### Point defects in crystals that contain indium: maximum shift of a host atom and outward shift of the neighbours

The table lists the maximum shift of a host atom and outward shift of the neighbours of 13 point defects in crystals that contain indium, all calculated with r2SCAN+D3(BJ) in VASP.

| crystal | crystal structure | defect | max. shift of a host atom (Å) | mean outward shift of neighbours (Å) |
|---|---|---|---|---|
| ZnIn2S4 | R3m | S vacancy (next to 3 In and 1 Zn), cell of 27 atoms | 1.461 | −0.052 |
| In2SeS | P-3m1 | In vacancy (next to 1 In and 3 Se), cell of 31 atoms | 1.281 | 0.093 |
| Ga3InS4 | P3m1 | In vacancy, cell of 31 atoms | 1.229 | 0.107 |
| In4PN3 | P-43m | In vacancy, cell of 31 atoms | 0.701 | 0.134 |
| GaIn2S4 | P3m1 | In vacancy (4-fold site), cell of 27 atoms | 0.452 | −0.263 |
| InSe | R3m | Se vacancy (site 2 of 2), cell of 27 atoms | 0.363 | −0.318 |
| Zn3In2S6 | P3m1 | Zn vacancy (site 3 of 3), cell of 32 atoms | 0.264 | −0.076 |
| GaInSe2 | P3m1 | Se vacancy (site 4 of 4), cell of 31 atoms | 0.260 | −0.251 |
| GaInS2 | P6_3mc | Ga-on-In antisite, cell of 32 atoms | 0.173 | −0.149 |
| In4Se3S | P3m1 | In-on-S antisite, cell of 32 atoms | 0.111 | 0.004 |
| In2TeSe | R3m | Se-on-Te antisite, cell of 28 atoms | 0.078 | −0.062 |
| GaIn3Se3S | P3m1 | Se-on-S antisite, cell of 32 atoms | 0.037 | 0.034 |
| Ga2In2Se3S | P3m1 | Se-on-S antisite, cell of 32 atoms | 0.032 | 0.028 |

Across the table, the maximum shift of a host atom and the outward shift of the neighbours appear unrelated.